Using GPAW at the PBEsol level, we obtain the minimum direct gaps for 10 crystals of space group R3m. The table below summarizes them. All structures enter these calculations after a prior relaxation with PBE. The column of mean atomic masses follows from the formulas and owes nothing to the calculations.

```
crystal     minimum direct gap (eV)  mean atomic mass (u)
ScTaPd2Pb2                     1.00                 142.2
ScTaPd2Si2                     1.25                  82.5
NaBiSeS                        1.37                  85.8
CdPbSe2                        1.43                 119.4
MgSiN2                         1.48                  20.1
CdPbS2                         1.80                  95.9
LuAlO3                         3.54                  50.0
CsNbO3                         3.67                  54.8
HfSi2GeO8                      3.84                  36.3
Si3GeO8                        4.62                  23.7
```

The table shows a general tendency for the minimum direct gap to drop as the mean atomic mass grows. One exception concerns CsNbO3 and MgSiN2: CsNbO3 has the higher mean atomic mass, 54.8 u compared with 20.1 u, but its minimum direct gap, 3.67 eV, is larger than the 1.48 eV of MgSiN2. For the minimum direct gap, Si3GeO8 marks the upper end of the table at 4.62 eV, and ScTaPd2Pb2 marks the lower end at 1.00 eV. If we separate the 4 crystals that contain oxygen from the rest, their mean minimum direct gap is 3.92 eV, against 1.39 eV for the remainder. These calculations leave open whether each of the crystals can actually be made, and some are known only on paper.